Listed below are the bulk modulus, elastic constant C44, volume per atom and Poisson's ratio of 7 crystals that contain titanium, as calculated with PET-OMat-S in UPET.

\begin{tabular}{lrrrrr}
\hline
crystal & structure & bulk modulus (GPa) & C44 (GPa) & volume per atom (Å³) & Poisson's ratio \\
\hline
TiAl5Co & P4/mmm & 106.6 & 69 & 15.4 & 0.231 \\
Zr2Ti2CN3 & R3m & 244.9 & 157 & 11.1 & 0.252 \\
Ti2MnIr & P4/mmm & 203.7 & 81 & 14.1 & 0.293 \\
TiGa5Fe2 & I4/mmm & 105.2 & 55 & 14.4 & 0.314 \\
TiNiRuW & P4mm & 207.4 & 87 & 14.3 & 0.336 \\
Ti4Cr2CN & P-3m1 & 179.3 & 28 & 12.8 & 0.438 \\
TiMo & CsCl type & 167.8 & 2 & 15.8 & 0.480 \\
\hline
\end{tabular}

As a tendency, elastic constant C44 and bulk modulus rise together. Entries with a higher elastic constant C44 generally show a higher bulk modulus. One exception is TiAl5Co: its elastic constant C44 is higher than that of Ti4Cr2CN (69 GPa against 28 GPa), yet its bulk modulus is lower, at 106.6 GPa against 179.3 GPa. With an elastic constant C44 of 55 GPa against 2 GPa for TiMo, TiGa5Fe2 has the higher elastic constant C44 of the two. Here too the tendency fails, since the bulk modulus of TiGa5Fe2 (105.2 GPa) is lower than that of TiMo (167.8 GPa). The highest elastic constant C44 in the table belongs to Zr2Ti2CN3, at 157 GPa, and the lowest to TiMo, at 2 GPa.